Take 13 crystals of space group C2. Their Debye temperature, formation energy, Young's modulus and Poisson's ratio, as listed below, were obtained from PBEsol calculations in the unnamed code.

```
crystal	elastic Debye temperature (K)	formation energy (eV/atom)	Young's modulus (GPa)	Poisson's ratio
Nb2Ag2N3F3	256.16	-1.22	57.84	0.41
Al2GaAg3Se6	214.02	-0.49	49.07	0.37
In2Cu2SeS3	267.88	-0.49	68.39	0.34
AlGaCu2Te2Se2	258.09	-0.37	72.10	0.31
Mg2Ge2As3P	298.48	-0.25	68.17	0.31
LuYTa2O8	432.88	-3.31	201.34	0.30
Cd2Ge2As3P	274.14	-0.06	79.01	0.29
Cd2AsP3	272.54	-0.09	66.77	0.28
Al2GaInB2Sb6	273.32	0.22	80.65	0.28
Ga3In2As5	281.75	-0.26	84.74	0.26
GeSn3Se8	135.78	-0.25	20.12	0.26
CaMg5N4	671.50	-0.77	159.00	0.25
Si5C7	1139.75	0.30	417.15	0.19
```

Now compare the Young's modulus with the Debye temperature. Crystals whose Young's modulus is higher mostly have a higher Debye temperature too. This is a tendency, not a strict rule. Al2GaInB2Sb6 and Mg2Ge2As3P break the pattern. The Young's modulus of Al2GaInB2Sb6 is higher: 80.65 GPa against 68.17 GPa. But its Debye temperature is lower: 273.32 K against 298.48 K.